## Comparison of Poisson's ratio, formation energy and Debye temperature across crystals of three elements

The table below lists the Poisson's ratio, formation energy and Debye temperature of 10 crystals of three elements, all calculated with SevenNet-l3i5 in SevenNet.

\begin{tabular}{lrrr}
\hline
crystal & Poisson's ratio & formation energy (eV/atom) & elastic Debye temperature (K) \\
\hline
BaHF (half-Heusler) & 0.260 & -2.1979 & 273.8 \\
Hf3CrN4 (Pm-3m) & 0.325 & -1.4364 & 420.0 \\
ZrPtGe (half-Heusler) & 0.390 & -1.0091 & 232.6 \\
Al3Ni2Rh (P-3m1) & 0.396 & -0.8141 & 342.4 \\
Si4Se7S (C2) & 0.206 & -0.4633 & 212.1 \\
KBrO4 (I4\_1/a) & 0.286 & -0.3941 & 213.5 \\
Fe3NiB4 (Imm2) & 0.266 & -0.3644 & 575.4 \\
Ga4InAs5 (Imm2) & 0.285 & -0.3206 & 267.7 \\
Ni2PI (Pmn2\_1) & 0.385 & -0.2304 & 218.0 \\
NbWMo2 (P2/m) & 0.396 & -0.0980 & 285.4 \\
\hline
\end{tabular}

Across these crystals, the Poisson's ratio and the Debye temperature do not appear to be related in any obvious way.